**Calculated values: distance to the site's neighbours and change in volume per atom of point defects in crystals that contain oxygen**

Calculations with PBEsol in the unnamed plane-wave code supplied the distance to the site's neighbours and change in volume per atom of the 11 point defects in crystals that contain oxygen shown in the table.

```
crystal    crystal structure                      defect  mean distance to neighbours (Å)  change in volume (%)
KPd2O3                  R-3m  Sr-doped, cell of 48 atoms                             2.55                  -0.7
YAlIn2O6                  R3                      25% Ce                             2.37                   0.6
In2Si2O7               Fd-3m  As-doped, cell of 44 atoms                             2.34                   4.9
Ba2LaTaO6                R-3   F-doped, cell of 30 atoms                             2.27                   0.8
HfO2                  Pca2_1                     6.25% H                             2.19                  -0.4
Al2O3                   R-3c  Hg-doped, cell of 70 atoms                             2.19                   2.1
SnPb3O6                  R-3                    16.7% In                             2.18                  -2.0
ZnO              zinc blende  Sn-doped, cell of 32 atoms                             2.15                   3.0
CoPtO2                  R-3m                      25% Ag                             2.09                   1.7
MgSiO3                  C2/c                    12.5% Sb                             1.99                   3.8
CdO                 P4_2/mnm  Al-doped, cell of 32 atoms                             1.81                  -2.8
```

- The change in volume per atom does not follow the distance to the site's neighbours in any evident manner here.
- Sr-doped KPd2O3 shows the largest distance to the site's neighbours in the table (2.55 Å), while Al-doped CdO shows the smallest distance to the site's neighbours (1.81 Å).
- A close match in distance to the site's neighbours between Hg-doped Al2O3 (2.19 Å) and SnPb3O6 with 16.7% In (2.18 Å) does not extend to the change in volume per atom, which is 2.1 % and -2.0 % respectively.